The table below lists density of states near the Fermi level and Fermi velocity for 6 elemental crystals, all calculated with r2SCAN+D3(BJ) in GPAW. The geometries come from an earlier relaxation with PBEsol.

```
crystal  structure  DOS within 0.2 eV of the Fermi level (states/eV per atom)  mean Fermi velocity (×10⁵ m/s)
Ga            Cmce                                                       0.18                           8.218
Ag        P6_3/mmc                                                       0.26                          14.268
Au             fcc                                                       0.27                          14.388
Cu             fcc                                                       0.28                          11.562
Al             fcc                                                       0.36                          15.380
S            Pm-3m                                                       0.42                          15.576
```

If you compare crystals two at a time, the one with the higher Fermi velocity mostly also has the higher density of states near the Fermi level. Look at Ag and Cu to see that the rule is not strict: Ag has a higher Fermi velocity (14.268 ×10⁵ m/s against 11.562 ×10⁵ m/s), but a lower density of states near the Fermi level (0.26 states/eV per atom against 0.28 states/eV per atom).